Here are 14 point defects in crystals that contain silicon. We calculated their change in volume per atom and density of states near the Fermi level with PBEsol, using GPAW.

```
crystal      crystal structure                                                               defect  change in volume (%)  DOS within 0.4 eV of the Fermi level (states/eV per atom)
PdPtSi                   I-4m2                                           Ge-doped, cell of 24 atoms                  0.85                                                      0.431
Hf2PtIrSi2              Pmc2_1                                           Au-doped, cell of 24 atoms                  0.60                                                      0.426
Ti2W2SiC3                P-3m1                                                             8.33% Nb                  0.31                                                      0.409
Si                    I4_1/amd                                           Ga-doped, cell of 32 atoms                  0.85                                                      0.370
NbSi2                   P6_422                                           Ge-doped, cell of 27 atoms                  0.55                                                      0.329
ZrTiSi4                   F222                                                              16.7% W                 -0.61                                                      0.318
Mo4SiGe7                    Pm                                                             14.3% Al                  0.10                                                      0.280
Ta2W2Si5Ge3                 Pm                                                               10% Al                  0.73                                                      0.270
CoNiSi4                   R-3m                                                             6.25% Ge                  1.01                                                      0.207
WSi2                    I4/mmm  Ta-doped, −3.6% biaxial strain in the (001) plane, cell of 27 atoms                  0.51                                                      0.185
Si5Pb                     P3m1                                           Sb-doped, cell of 24 atoms                 -0.89                                                      0.184
Si2GeC                    P3m1                                           As-doped, cell of 32 atoms                  4.80                                                      0.161
SiP2                      Pa-3                                           Ge-doped, cell of 24 atoms                  1.44                                                      0.152
Si3Sn                     Pmma                                                             12.5% Ga                 -1.45                                                      0.128
```

For the change in volume per atom, the two ends are As-doped Si2GeC at 4.80 % and Si3Sn with 12.5% Ga at -1.45 %. What about the density of states near the Fermi level and the change in volume per atom? In this table I don't see a clear link between them. Mean change in volume per atom: 1.88 % for the 3 crystals that contain germanium, 0.29 % for the others.